Minimum direct gaps for crystals that contain silicon

The following values are calculated, not measured: minimum direct gaps for 11 crystals that contain silicon, obtained with PBE0@PBE in GPAW 26.7.0. The geometries used here come from an earlier relaxation with PBE. The mean atomic mass is not a result of the calculations. It follows directly from the formula.

```
crystal           structure  minimum direct gap (eV)  mean atomic mass (u)
SnSiO4               C222_1                      5.5                  35.1
Mg4SiGe                R-3m                      2.0                  33.0
Si2SnO6                C222                      5.8                  30.1
Si3Ge3N8                P-6                      5.3                  29.6
ZrSi4GeN8                Pm                      4.7                  27.7
SiGeO4                P-3m1                      6.4                  27.5
SiGeO4                 Fmmm                      6.6                  27.5
CaSiO3     cubic perovskite                      7.2                  23.2
SiO2                   Ima2                      8.4                  20.0
SiO2                   P2_1                      8.1                  20.0
SiO2               P4_12_12                      8.1                  20.0
```

Of the crystals listed, SiO2 (Ima2) has the largest minimum direct gap, at 8.4 eV, while Mg4SiGe has the smallest, at 2.0 eV. There is a general tendency for the minimum direct gap to be smaller in crystals whose mean atomic mass is higher, with some departures. An exception is SnSiO4: its mean atomic mass (35.1 u) is higher than that of ZrSi4GeN8 (27.7 u), yet its minimum direct gap (5.5 eV) is larger than that of ZrSi4GeN8 (4.7 eV).